**Calculated formation energy, volume per atom and density of crystals of space group R3m**

For 16 crystals of space group R3m I have computed the formation energy, volume per atom and density with PET-OMat-S, using UPET 0.3.1. The results are collected in the table below. I have included the mean atomic mass for reference. It is taken from the formula, not computed.

| crystal | mean atomic mass (u) | formation energy (eV/atom) | volume per atom (Å³) | density (g/cm³) |
|---|---|---|---|---|
| Na3LiBrCl3 | 33 | -1.83 | 29.10 | 1.9 |
| VAlC2 | 25 | 0.14 | 11.99 | 3.5 |
| Al3AsSe3 | 56 | -0.07 | 23.98 | 3.9 |
| Sn4SeS7 | 65 | -0.38 | 24.67 | 4.4 |
| Zn2Si2C3 | 32 | 0.42 | 11.37 | 4.7 |
| Si2GeN4 | 26 | -0.66 | 9.00 | 4.9 |
| Ga2In3As3P2 | 77 | -0.24 | 26.08 | 4.9 |
| Ga2In2As3P | 78 | -0.26 | 25.95 | 5.0 |
| In4AsP2N | 76 | -0.03 | 24.48 | 5.2 |
| Ga2In3As5 | 86 | -0.25 | 27.36 | 5.2 |
| Li4In2CoPd | 53 | -0.27 | 15.59 | 5.6 |
| AlIn4As2N3 | 68 | -0.01 | 19.28 | 5.8 |
| CoPt2IrSi8 | 72 | -0.45 | 15.26 | 7.9 |
| Zr2Hf2N3 | 83 | -1.57 | 13.61 | 10.1 |
| HfTaSiC | 100 | -0.58 | 14.83 | 11.2 |
| TiCuW2 | 120 | 0.32 | 15.62 | 12.7 |

Of the crystals in the table, TiCuW2 has the highest density, 12.7 g/cm³, and Na3LiBrCl3 the lowest, 1.9 g/cm³. A higher density goes, in most cases, with a higher mean atomic mass. I note an exception in Li4In2CoPd and Ga2In3As3P2. Although Li4In2CoPd has a higher density (5.6 g/cm³) than Ga2In3As3P2 (4.9 g/cm³), its mean atomic mass of 53 u is lower than the 77 u found for Ga2In3As3P2. I attribute the lower density of Ga2In3As3P2 to the room its atoms take up alone: 26.08 Å³ per atom, against 15.59 Å³ in Li4In2CoPd. This outweighs the greater mean atomic mass of Ga2In3As3P2.